For this numerical experiment the net spin moment per atom, density of states near the Fermi level and work function of 7 films that contain germanium were calculated with PBEsol, using SIESTA, and the results are collected in the following table. The crystal structures were taken from an earlier relaxation with PBE.

| crystal | crystal structure | film | net moment per atom (μB) | DOS within 0.2 eV of the Fermi level (states/eV per atom) | work function (eV) |
|---|---|---|---|---|---|
| Ni6PtGe(111) | – | 8 Å, Ge at the surface | 0.40 | 1.578 | 4.8 |
| MnCoGe(11-20) | P6_3/mmc | 8.2 Å | 1.24 | 0.870 | 4.5 |
| FeGe(001) | P2_13 | 7.0 Å | 0.93 | 0.801 | 4.4 |
| MnGaGe(100) | P4/nmm | 3.9 Å | 1.09 | 0.644 | 4.4 |
| LaMn2Ge2(101) | I4/mmm | 11.4 Å | 1.02 | 0.805 | 4.4 |
| MnGe(001) | P2_13 | 7.1 Å | 1.23 | 0.703 | 4.3 |
| CrMoSiGe(001) | P2_1 | 14.5 Å | 0.33 | 0.655 | 4.1 |

At the upper end of the work function values stands Ni6PtGe(111) with 4.8 eV, and at the lower end stands CrMoSiGe(001) with 4.1 eV. A general tendency emerges from the data, in that a higher density of states near the Fermi level is usually found in crystals with a larger work function. One pair that departs from this trend is MnGaGe(100) and MnGe(001). Although the work function of MnGaGe(100) is larger (4.4 eV compared with 4.3 eV), its density of states near the Fermi level of 0.644 states/eV per atom is lower than the 0.703 states/eV per atom found for MnGe(001).